Crystals that contain ruthenium: computed formation energy, volume per atom and net spin moment per atom

For 11 crystals that contain ruthenium, the formation energy, volume per atom and net spin moment per atom were computed with PBE+U in VASP 6.6.1. The table shows them. The mean atomic mass is not an output of the calculations but is fixed by the formula.

```
crystal                formation energy (eV/atom)  volume per atom (Å³)  mean atomic mass (u)  net moment per atom (μB)
Co5RuO8 (Cm)                               -1.351                  10.9                    37                      0.06
Gd2Ag3Ru (P6_3/mmc)                        -0.103                  20.9                   123                      2.44
Ba2GdRu4Ge16 (I4/mmm)                      -0.241                  21.0                    87                      0.31
Sr2FeRuO6 (I4/mmm)                         -2.336                  12.4                    43                      0.00
FeRuP6O18 (P-1)                            -2.406                  14.9                    24                      0.15
Gd5Ga2Ru3 (I2_13)                          -0.429                  22.9                   123                      3.60
Eu3Al8GaRu3 (P4/mmm)                       -0.347                  18.9                    70                      0.47
Ba2GdRuO6 (C2/m)                           -2.858                  15.2                    63                      0.00
EuIrRuP2 (P3_221)                          -0.882                  18.4                   101                      1.40
GdIn2Ru4Sn4 (I-42m)                        -0.161                  21.8                   115                      0.00
EuRuSi (Pnma)                              -0.406                  19.2                    94                      2.35
```

On the whole, the volume per atom is larger where the mean atomic mass is higher. EuIrRuP2 and Ba2GdRu4Ge16 go against this. The mean atomic mass of EuIrRuP2 is higher (101 u against 87 u), but its volume per atom is smaller (18.4 Å³ against 21.0 Å³). The volume per atom ranges from 10.9 Å³ for Co5RuO8 to 22.9 Å³ for Gd5Ga2Ru3. Calculations of this kind do not show whether all of these crystals can be made, and some of them exist only on paper.